This table gives maximum shift of a host atom and defect formation energy for 12 indium interstitials. The values are not measured. They were calculated with PBEsol, using VASP 6.6.1.

```
crystal,crystal structure,defect,max. shift of a host atom (Å),defect formation energy (eV)
Y2ScInN4,R3m,"In interstitial, cell of 33 atoms",1.4,8.6
ScInN2,P-6m2,"In interstitial, cell of 33 atoms",0.5,6.9
InB4Sb4P,I-4,"In interstitial, cell of 31 atoms",1.1,4.2
AlInSn2O6,R3,"In interstitial, cell of 41 atoms",0.8,3.0
GaIn5P6,P3m1,"In interstitial, cell of 37 atoms",2.7,2.6
InCuO2,P6_3/mmc,"In interstitial, cell of 33 atoms",0.5,2.0
InTe,rock salt,"In interstitial, cell of 33 atoms",0.4,1.9
In3Au2Sn,R3m,"In interstitial, cell of 25 atoms",0.2,1.6
Ga3InSb4,P-4m2,"In interstitial, cell of 33 atoms",2.6,1.5
In3As2N,P3m1,"In interstitial, cell of 25 atoms",1.1,1.2
In3Sb2As,P-3m1,"In interstitial, cell of 25 atoms",0.8,0.8
LiInO,P4/mmm,"In interstitial, cell of 25 atoms",1.9,0.0
```

The largest maximum shift of a host atom in the table belongs to the In interstitial in GaIn5P6 (2.7 Å), and the smallest to the In interstitial in In3Au2Sn (0.2 Å). For these crystals, the maximum shift of a host atom and the defect formation energy are not related in any obvious way. Defect energies in this section are for neutral defects, with atoms exchanged with the pure elements.